Computed elastic constant C11 and elastic constant C33 of crystals of space group R-3m

The following table gives the elastic constant C11 and elastic constant C33 of 18 crystals of space group R-3m. The values are results of PET-OMat-S calculations carried out in UPET.

```
crystal     C11 (GPa)  C33 (GPa)
Ta4VC5          537.9        510
TaW6Mo          436.2        428
AlGaAu2O4       247.9        417
Nb2Ru3          298.9        383
FeCoNi6         313.6        376
Ni6Pt           361.6        365
Ti2Fe4GeC       287.4        360
ZrMn2Ru4Mo      329.3        338
Fe4CoNi2        284.8        332
HfNb3N4         393.4        320
Cu5Ir           284.1        317
GaAuS2           80.6        276
NiCu4           260.8        272
Ga2FePt4Re      232.6        190
BaMnO2          115.8        180
CoPdSi2Ge2      174.4        160
LiVSe2           74.3         73
Bi2SbCl          86.8         53
```

The highest elastic constant C33 belongs to Ta4VC5 (510 GPa) and the lowest to Bi2SbCl (53 GPa). The elastic constant C11 and the elastic constant C33 broadly go together: crystals whose elastic constant C11 is higher mostly have a higher elastic constant C33. HfNb3N4 and AlGaAu2O4 do not fit the pattern. With 393.4 GPa, HfNb3N4 has a higher elastic constant C11 than AlGaAu2O4 with 247.9 GPa, yet the elastic constant C33 of HfNb3N4 (320 GPa) is lower than that of AlGaAu2O4 (417 GPa).

Calculations such as these leave open whether all of the crystals can be produced. Some exist only on paper.